**Minimum direct gaps of crystals of space group R-3 that contain oxygen**

Calculations with HSE06 in VASP 6.6.1 gave the minimum direct gaps of the 9 crystals of space group R-3 that contain oxygen listed here. Structural relaxation had been done earlier with PBEsol, and those structures were used as input. Unlike the other columns, the mean atomic mass was obtained from the formula alone.

| crystal | mean atomic mass (u) | minimum direct gap (eV) |
|---|---|---|
| Ba2TaBiO6 | 76.1 | 3.586 |
| Ag6TeO6 | 67.0 | 1.876 |
| ScGaBi2O6 | 62.9 | 4.018 |
| TlAgGe2O6 | 55.4 | 2.064 |
| InAgGe2O6 | 46.4 | 2.870 |
| LiSbO3 | 35.3 | 4.875 |
| Li8PbO6 | 23.9 | 4.174 |
| Li8SnO6 | 18.0 | 5.852 |
| Li8GeO6 | 14.9 | 6.028 |

At 6.028 eV, Li8GeO6 showed the largest minimum direct gap of the table. Ag6TeO6 showed the smallest minimum direct gap, at 1.876 eV. As a tendency, the minimum direct gap was smaller for crystals with a higher mean atomic mass. One exception was Ba2TaBiO6: its mean atomic mass was higher than that of TlAgGe2O6 (76.1 u against 55.4 u), yet its minimum direct gap was larger (3.586 eV against 2.064 eV). For Li8GeO6 6.028 eV, Li8SnO6 5.852 eV, Li8PbO6 4.174 eV, in which one element moved down its group, the minimum direct gap went down at every step. Of the entries, 3 contain silver. Their mean minimum direct gap was 2.270 eV, compared with 4.755 eV for the others.